This table contains calculated mean nearest-neighbour distance, density of states near the Fermi level and formation energy for 9 crystals that contain indium. Method: PBE. Code: VASP.

| crystal | structure | mean nearest-neighbour distance (Å) | DOS within 0.2 eV of the Fermi level (states/eV per atom) | formation energy (eV/atom) |
|---|---|---|---|---|
| AlInB2As4 | R3m | 2.2382 | 0.072 | 0.1148 |
| In4P3Cl3 | Cm | 2.5026 | 0.152 | -0.4382 |
| InBAsP | R3m | 2.2240 | 0.228 | 0.3033 |
| TaInO2 | P-6m2 | 2.2105 | 0.349 | -1.8357 |
| MnInCu2 | Heusler | 2.6879 | 0.360 | 0.0669 |
| InCd3 | R-3m | 3.1178 | 0.378 | 0.0194 |
| InAg | CsCl type | 3.0407 | 0.406 | 0.0401 |
| LiInSnSb2 | P-4m2 | 2.9966 | 0.409 | -0.0522 |
| GaIn2Te3 | Immm | 3.0674 | 0.443 | -0.2620 |

InCd3 has the largest mean nearest-neighbour distance in the table, 3.1178 Å. The smallest is that of TaInO2, 2.2105 Å. A higher density of states near the Fermi level mostly goes with a larger mean nearest-neighbour distance in these crystals. Counter to this, TaInO2 combines a higher density of states near the Fermi level than AlInB2As4 (0.349 states/eV per atom against 0.072 states/eV per atom) with a smaller mean nearest-neighbour distance (2.2105 Å against 2.2382 Å). The tendency also fails for LiInSnSb2 relative to InCd3. With a higher density of states near the Fermi level (0.409 states/eV per atom against 0.378 states/eV per atom), LiInSnSb2 has a mean nearest-neighbour distance of 2.9966 Å, which is smaller than the 3.1178 Å of InCd3.

Whether each of these crystals can actually be made is not determined by such calculations, and some are known only on paper.